Below are 8 crystals that contain lithium. For each one, the table shows the volume per atom, band gap and effective electron mass that come out of our PBE+D3 calculations in CP2K.

| crystal | structure | volume per atom (Å³) | band gap (eV) | electron mass (mₑ) |
|---|---|---|---|---|
| SrLiB3S6 | Cc | 20.6 | 2.875 | 1.98 |
| LiBrO3 | R3m | 16.1 | 3.207 | 1.75 |
| LiF | rock salt | 8.0 | 9.229 | 0.86 |
| Na2Li2SeS3 | P3m1 | 19.9 | 0.827 | 0.42 |
| LiBiO3 | R-3 | 12.8 | 1.044 | 0.33 |
| LiSbS2 | R-3m | 20.3 | 0.982 | 0.27 |
| Na3Li5Se4 | P-43m | 20.7 | 2.695 | 0.26 |
| LiAs2HO6 | R32 | 8.4 | 0.445 | 0.16 |

LiF has the largest band gap in the table, 9.229 eV, and LiAs2HO6 has the smallest, 0.445 eV. When the effective electron mass goes up, the band gap mostly goes up with it. Compare Na2Li2SeS3 with Na3Li5Se4. With 0.42 mₑ against 0.26 mₑ, Na2Li2SeS3 has the larger effective electron mass, yet its band gap of 0.827 eV comes out smaller than the 2.695 eV we find for Na3Li5Se4. We cannot tell from calculations of this kind whether each crystal here can actually be made, and some are known only on paper.